Calculated volume per atom, maximum zone-centre phonon frequency without LO shift and minimum optical phonon frequency for crystals of space group Fmmm

For 12 crystals of space group Fmmm I calculated the volume per atom, maximum zone-centre phonon frequency without LO shift and minimum optical phonon frequency with PET-OMat-S, using UPET, and collected the results below.

```
crystal,volume per atom (Å³),"max. phonon at Γ, no LO shift (cm⁻¹)",min. optical phonon at Γ (cm⁻¹)
Ag2Mo5,16.25,244.40,-39.85
BaCo2CO,17.49,869.59,-32.28
MnFe3Co2Ni2,11.63,296.64,-95.23
InTlAsBr,30.88,205.00,13.19
TaNb4,18.29,166.77,30.30
SiSn,29.25,404.07,75.06
InTlAsI,33.47,202.61,-26.89
Fe2Co3Ni3,10.99,301.12,110.68
VMnB,9.56,669.34,-187.07
InTlAsCl,29.60,212.67,22.68
MnFe2,11.23,278.40,122.57
CoPdB,10.47,447.13,-170.41
```

Crystals with a higher maximum zone-centre phonon frequency without LO shift mostly have a smaller volume per atom, though not in every case. Compare BaCo2CO and Fe2Co3Ni3: BaCo2CO has a maximum zone-centre phonon frequency without LO shift of 869.59 cm⁻¹ and Fe2Co3Ni3 one of 301.12 cm⁻¹, so BaCo2CO has the higher maximum zone-centre phonon frequency without LO shift. Its volume per atom is larger, though: 17.49 Å³ for BaCo2CO, 10.99 Å³ for Fe2Co3Ni3. Going down the group in InTlAsCl 212.67 cm⁻¹, InTlAsBr 205.00 cm⁻¹, InTlAsI 202.61 cm⁻¹, the maximum zone-centre phonon frequency without LO shift falls at each step.

Reading the table: any negative frequency is really an imaginary frequency, and it tells us the structure isn't stable in this arrangement.